### Point defects in crystals that contain gallium compared by maximum gap near the Fermi level and maximum atomic spin moment

For 17 point defects in crystals that contain gallium the table gives maximum gap near the Fermi level and maximum atomic spin moment. The numbers were calculated with PBE, run in CP2K 2026.2. The atoms sit where a prior PBEsol relaxation put them.

```
crystal     crystal structure                                                                                            defect  max. gap near the Fermi level (eV)  max. spin moment of an atom (μB)
AlGaCu2O4               P-3m1                                                                        Mn-doped, cell of 32 atoms                                 0.2                               4.0
GaN                  wurtzite                                                                        Mn-doped, cell of 36 atoms                                 0.8                               3.8
GaF3                     R-3c                                                                                           16.7% S                                 0.9                               0.9
AlGa2InO6                  R3                                                                        Ti-doped, cell of 40 atoms                                 2.9                               0.9
GaAl3N4                 P-42m                 Al vacancy (site 1 of 2), −3% biaxial strain in the (001) plane, cell of 31 atoms                                 2.3                               0.7
Ga3PO7                    R3m                                                                         N-doped, cell of 33 atoms                                 2.9                               0.6
Al2GaInO6                  R3                                                        Al vacancy (site 2 of 2), cell of 39 atoms                                 2.7                               0.5
Al2GaInN4               P-42m                                                                        Si-doped, cell of 32 atoms                                 0.8                               0.4
AlGaO3                     Cm                                                                                          16.7% Pb                                 1.1                               0.4
GaTe                        –                                          Te-on-Ga antisite (site 2 of 3), sheet, cell of 36 atoms                                 0.5                               0.4
Sc2GaIn2N5                R3m                                                                  N interstitial, cell of 31 atoms                                 0.8                               0.3
ScAl2GaN4                  Pm  N vacancy (next to 1 Al, 1 Ga and 2 Sc), +3% biaxial strain in the (010) plane, cell of 31 atoms                                 1.3                               0.3
GaAlN2                   R-3m                                                                  N interstitial, cell of 33 atoms                                 1.5                               0.2
AlGaCl6                     –                                                                 Pb-doped, sheet, cell of 32 atoms                                 2.6                               0.2
GaAlP2                    R3m                                               P vacancy (next to 1 Al and 3 Ga), cell of 27 atoms                                 1.2                               0.2
AlGaIn2O6               P-6m2                                                                        Cd-doped, cell of 30 atoms                                 1.7                               0.1
AlGa5As3P3                 Cm                                                  Al-on-P antisite (site 3 of 3), cell of 36 atoms                                 0.9                               0.0
```

Sorting by maximum atomic spin moment does not put the maximum gap near the Fermi level in any recognisable order. The largest maximum atomic spin moment belongs to Mn-doped AlGaCu2O4, at 4.0 μB, and the smallest maximum atomic spin moment to the Al-on-P antisite in AlGa5As3P3, at 0.0 μB.